# Mean nearest-neighbour distance, Fermi velocity and density of states near the Fermi level of crystals that contain niobium

This table holds calculated mean nearest-neighbour distance, Fermi velocity and density of states near the Fermi level for 8 crystals that contain niobium. The method is AM05, the program VASP. Unlike the other columns, the mean atomic mass comes from the formula alone.

```
crystal,mean nearest-neighbour distance (Å),mean Fermi velocity (×10⁵ m/s),mean atomic mass (u),DOS within 0.2 eV of the Fermi level (states/eV per atom)
NbNiSi (half-Heusler),2.4324,3.14,60,0.93
NbN (wurtzite),1.9840,3.20,53,0.29
NbMnP2 (P-3m1),2.3532,3.23,52,0.56
NbSiC2 (R3m),1.9554,3.36,36,0.47
TiNbRu2 (P4/mmm),2.6488,3.53,86,0.75
NbN (zinc blende),2.0548,3.72,53,0.69
NbAlCO (P3m1),1.9479,3.76,37,0.20
TiNbAsC (P4/mmm),2.3739,5.53,57,0.54
```

The density of states near the Fermi level is highest for NbNiSi and lowest for NbAlCO, at 0.93 states/eV per atom and 0.20 states/eV per atom. Crystals with a higher density of states near the Fermi level mostly have a larger mean nearest-neighbour distance as well. One exception is NbN (zinc blende). Its density of states near the Fermi level is higher than that of TiNbAsC, 0.69 states/eV per atom against 0.54 states/eV per atom, but its mean nearest-neighbour distance is smaller, 2.0548 Å against 2.3739 Å.